Lattice parameter a and longitudinal speed of sound for a set of crystals with the Heusler structure

Listed below are the calculated lattice parameter a and longitudinal speed of sound of 14 crystals with the Heusler structure. The calculations were done with PET-OMAD-S in UPET 0.3.1.

```
crystal	a (Å)	longitudinal speed of sound (km/s)
HfAlAu2	6.537	3.5
ScAlCu2	6.127	5.4
NbAlCu2	6.041	5.0
Al2NiCu	5.806	5.8
ScInNi2	6.184	5.0
LiCo2Ge	5.520	6.2
Ga2RhRu	5.970	5.5
AlGaRu2	5.962	5.9
Y2ZnCu	6.952	4.2
HfInCu2	6.318	4.1
YInAu2	6.881	3.3
LuPd2Pb	6.721	3.3
KLi2Sb	7.109	3.8
LaMg2Ag	7.231	3.2
```

Looking down the table, one sees that the lattice parameter a mostly runs opposite to the longitudinal speed of sound: crystals with a higher longitudinal speed of sound usually have a smaller lattice parameter a. A comparison of Y2ZnCu with HfAlAu2 runs against this tendency: Y2ZnCu has a higher longitudinal speed of sound (4.2 km/s against 3.5 km/s), and yet its lattice parameter a, 6.952 Å, is larger than the 6.537 Å of HfAlAu2. Of all entries, LiCo2Ge shows the highest longitudinal speed of sound, at 6.2 km/s, while LaMg2Ag shows the lowest longitudinal speed of sound, at 3.2 km/s.